# Crystals of space group I4_1md: minimum optical phonon frequency and birefringence

Table lists 8 crystals of space group I4_1md with minimum optical phonon frequency and birefringence, calculated with PBEsol in VASP.

| crystal | min. optical phonon at Γ (cm⁻¹) | birefringence, extraordinary less ordinary index |
|---|---|---|
| HfSiO4 | -100.81 | 0.0686 |
| Ga2TeS2 | 46.40 | -0.0881 |
| HfTiO4 | 72.65 | 0.1702 |
| ZrTiO4 | 76.35 | 0.1744 |
| TiSnO4 | 78.19 | 0.1705 |
| TaAlO4 | 98.25 | 0.0268 |
| SiCO4 | 173.03 | -0.0788 |
| SiGeO4 | 185.06 | 0.0690 |

Checked birefringence against minimum optical phonon frequency: no clear connection in these data. Range of minimum optical phonon frequency: from -100.81 cm⁻¹ for HfSiO4 to 185.06 cm⁻¹ for SiGeO4. In the table below, a negative phonon frequency stands for an imaginary one. Where such a value appears, the structure is not stable as given.